**Ionisation energy, band gap and electron affinity of films that contain zirconium**

The table below lists the ionisation energy, band gap and electron affinity of 13 films that contain zirconium, all calculated with PBE in CP2K 2026.2. All calculations start from crystal structures relaxed with PBEsol.

```
crystal            crystal structure                     film  ionisation energy (eV)  band gap (eV)  electron affinity (eV)
ZrSiO4(110)                 I4_1/amd                    9.4 Å                   7.845          4.310                   3.535
ZrTiO4(100)                     C2/m                    6.1 Å                   7.681          3.614                   4.067
ZrGeO4(001)                   I4_1/a                    5.3 Å                   7.377          3.684                   3.693
Zr5Ti5S2O18(100)                   –   10 Å, S at the surface                   7.299          2.342                   4.957
Zr5Ti5Se2O18(100)                  –  10 Å, Se at the surface                   6.973          2.099                   4.875
CaSc2ZrO6(010)                P2_1/c                    7.7 Å                   6.229          3.693                   2.536
ZrTiS4(010)                   P2_1/m                    7.3 Å                   6.070          0.958                   5.112
ZrHfO4(010)                     Pmmn                    7.2 Å                   6.060          3.616                   2.444
Zr5Se2O8(101)                      –  15 Å, Se at the surface                   5.957          1.342                   4.615
ZrS2(001)                     P2_1/c                   12.4 Å                   5.516          1.033                   4.483
MgZr2O5(001)                    Cmcm                   10.4 Å                   5.386          3.872                   1.514
ZrSeO(001)                     P2_13                   11.6 Å                   4.503          1.472                   3.031
ZrCdN2(10-10)                   R-3m                    3.8 Å                   4.422          0.207                   4.215
```

A larger electron affinity mostly goes with a smaller band gap in this table, although the trend is not strict. Not all crystals follow this pattern. The electron affinity is larger for Zr5Ti5S2O18(100) (4.957 eV) than for ZrCdN2(10-10) (4.215 eV), whereas the band gap of Zr5Ti5S2O18(100) (2.342 eV) is larger than that of ZrCdN2(10-10) (0.207 eV).